The table lists the gap between filled and empty levels, distance to the site's neighbours, maximum atomic spin moment and change in volume per atom of 8 point defects in crystals that contain cobalt, calculated with PBEsol in GPAW.

\begin{tabular}{lrrrrrr}
\hline
crystal & crystal structure & defect & gap between filled and empty levels (eV) & mean distance to neighbours (Å) & max. spin moment of an atom (μB) & change in volume (\%) \\
\hline
CoF2 & P4\_2/mnm & Ni-doped, cell of 24 atoms & 0.18 & 2.0074 & 2.6 & -0.60 \\
Co4SiGe3 & R3 & 12.5\% Fe, −1\% biaxial strain in the (0001) plane & 0.00 & 2.5873 & 0.6 & 0.13 \\
Zn2Co3O8 & P6\_3mc & Mg-doped, cell of 26 atoms & 0.07 & 1.9334 & 0.6 & 0.41 \\
ZnCo2S4 & spinel & Mn-doped, cell of 28 atoms & 0.00 & 2.2857 & 2.0 & 0.83 \\
Al2CoO4 & spinel & Mn-doped, cell of 28 atoms & 0.82 & 1.9896 & 4.2 & 0.95 \\
Na3In2CoO6 & C2/m & 16.7\% N & 0.00 & 1.8298 & 0.6 & 1.39 \\
CoSi & P2\_13 & 25\% Al & 0.00 & 2.5529 & 0.2 & 2.65 \\
CoCO3 & R-3c & Cd-doped, cell of 40 atoms & 0.14 & 2.2435 & 2.5 & 3.27 \\
\hline
\end{tabular}

Crystals with a larger maximum atomic spin moment tend to have a larger gap between filled and empty levels. Mn-doped ZnCo2S4 deviates from this trend: its maximum atomic spin moment (2.0 μB) exceeds that of Mg-doped Zn2Co3O8 (0.6 μB), yet its gap between filled and empty levels (0.00 eV) is smaller than that of Mg-doped Zn2Co3O8 (0.07 eV).